### Calculated maximum atomic spin moment and work function of sheets that contain chromium

Here we look at 9 sheets that contain chromium. For each one, PBEsol calculations in Quantum ESPRESSO gave the maximum atomic spin moment and work function shown in the table.

| crystal | max. spin moment of an atom (μB) | work function (eV) |
|---|---|---|
| CrNiO4 | 1.54 | 7.13 |
| CrFeO4 | 1.77 | 6.97 |
| CrRuCl6 | 2.61 | 6.01 |
| VCrCl6 | 2.66 | 5.80 |
| CrSe2 | 2.28 | 5.39 |
| Cr3S4 | 2.87 | 5.31 |
| Cr3Se4 | 3.29 | 5.12 |
| Cr3Te4 | 3.51 | 4.93 |
| CrWGe2Te6 | 2.90 | 4.55 |

Where the work function is larger, the maximum atomic spin moment is usually smaller. One pair that goes against it is CrRuCl6 (work function 6.01 eV, maximum atomic spin moment 2.61 μB) and CrSe2 (work function 5.39 eV, maximum atomic spin moment 2.28 μB). CrRuCl6 has the larger work function, yet its maximum atomic spin moment is larger. Start with the extremes: the work function is largest for CrNiO4, at 7.13 eV, and smallest for CrWGe2Te6, at 4.55 eV.